# Surface energy and mean nearest-neighbour distance of films that contain boron

In this section we look at 14 films that contain boron, whose surface energy and mean nearest-neighbour distance were calculated with PET-MAD-S 1.6 in UPET and are given in the table below.

| crystal | crystal structure | film | surface energy (J/m²) | mean nearest-neighbour distance (Å) |
|---|---|---|---|---|
| AlB2N3(010) | Cm | 4.0 Å | 2.22 | 1.5415 |
| B2PN(11-20) | R3m | 7.2 Å | 0.61 | 1.6342 |
| CaB6(110) | Pm-3m | 14.6 Å | 3.44 | 1.8458 |
| WB2(10-10) | P6_3/mmc | 7.6 Å | 3.61 | 1.8817 |
| Co2MoB4(001) | Immm | 6.2 Å | 2.46 | 1.9197 |
| MoB(110) | I4_1/amd | 6.6 Å | 2.68 | 2.0082 |
| TiB(010) | Pnma | 4.6 Å | 3.29 | 2.0099 |
| AlBAs2(110) | C2/m | 10.5 Å | 0.97 | 2.0715 |
| GaAg2BS4(100) | I-4 | 13.7 Å | 0.69 | 2.1240 |
| ScBSe3(100) | I-4m2 | 3.6 Å | 0.34 | 2.1532 |
| In2BAsP2(100) | I-4m2 | 3.8 Å | 0.41 | 2.2160 |
| BaIr2B2(101) | I4/mmm | 11.1 Å | 1.43 | 2.2562 |
| AlBSb2(11-20) | R3m | 4.0 Å | 0.52 | 2.3037 |
| In2BAs3(11-20) | P3m1 | 8.1 Å | 0.25 | 2.3279 |

We can see a general tendency here: where the surface energy is higher, the mean nearest-neighbour distance is mostly smaller. The tendency does not hold for TiB(010) and B2PN(11-20). With a higher surface energy (3.29 J/m² against 0.61 J/m²), TiB(010) still has a larger mean nearest-neighbour distance (2.0099 Å against 1.6342 Å). Averaging over the 3 crystals that contain arsenic, we obtain a surface energy of 0.54 J/m², whereas the rest of the table gives 1.94 J/m². In the table, WB2(10-10) has the highest surface energy and In2BAs3(11-20) the lowest, with values of 3.61 J/m² and 0.25 J/m² respectively.